### Crystals that contain platinum and their calculated transverse speed of sound, formation energy and density

The table below contains 8 crystals that contain platinum, together with their transverse speed of sound, formation energy and density as calculated in UPET with PET-OMat-S.

| crystal | structure | transverse speed of sound (km/s) | formation energy (eV/atom) | density (g/cm³) |
|---|---|---|---|---|
| Fe6PdPt | P4/mmm | 1.883 | -0.01 | 10.179 |
| CoNiPdPt | Pmmm | 2.558 | -0.02 | 13.083 |
| Mn2CoNi4Pt | Pmm2 | 2.921 | -0.14 | 10.440 |
| CoNi2PtB4 | Pm | 3.050 | -0.18 | 9.872 |
| MnCoPdPt5 | Pmm2 | 2.080 | -0.18 | 16.752 |
| MnFeNi4Pt2 | I4/mmm | 2.787 | -0.21 | 12.198 |
| Pt4Bi5P3 | R3 | 1.748 | -0.26 | 11.945 |
| Pt2SiGe | P2_1/m | 1.992 | -0.57 | 12.654 |

There is no clear tendency linking the density to the transverse speed of sound here. The transverse speed of sound ranges from 1.748 km/s for Pt4Bi5P3 to 3.050 km/s for CoNi2PtB4. Averaged over the 4 crystals that contain nickel, the transverse speed of sound is 2.829 km/s. For the remaining crystals the mean is 1.926 km/s.